### Table of band gaps for crystals that contain tin

Using PBE+D3 as implemented in GPAW 26.7.0, the band gaps of 10 crystals that contain tin were calculated. The results are shown below. All structures used here had first been relaxed with PBE+D3(BJ). The mean atomic mass is taken from the formula of each crystal, not from the calculations.

```json
[
  {"crystal": "ZnAl2SnO6", "structure": "P-3m1", "band gap (eV)": 0.00, "mean atomic mass (u)": 33.40},
  {"crystal": "Al2CdSnO6", "structure": "P-3m1", "band gap (eV)": 0.00, "mean atomic mass (u)": 38.11},
  {"crystal": "ZnSnS3", "structure": "P3m1", "band gap (eV)": 0.28, "mean atomic mass (u)": 56.05},
  {"crystal": "SnS2", "structure": "P6_3mc", "band gap (eV)": 1.08, "mean atomic mass (u)": 60.94},
  {"crystal": "CdSnO2", "structure": "Cm", "band gap (eV)": 0.88, "mean atomic mass (u)": 65.78},
  {"crystal": "SnO", "structure": "P4/nmm", "band gap (eV)": 0.00, "mean atomic mass (u)": 67.35},
  {"crystal": "Sn2SeS3", "structure": "Pm", "band gap (eV)": 0.95, "mean atomic mass (u)": 68.76},
  {"crystal": "Sn2SeS3", "structure": "Cm", "band gap (eV)": 0.97, "mean atomic mass (u)": 68.76},
  {"crystal": "In4Cu3Sn", "structure": "P4mm", "band gap (eV)": 0.00, "mean atomic mass (u)": 96.08},
  {"crystal": "SnPbBi2", "structure": "R3m", "band gap (eV)": 0.00, "mean atomic mass (u)": 185.97}
]
```

The band gap does not follow the mean atomic mass in any clear way here. The 4 crystals that contain sulfur have a mean band gap of 0.82 eV, and the others one of 0.15 eV.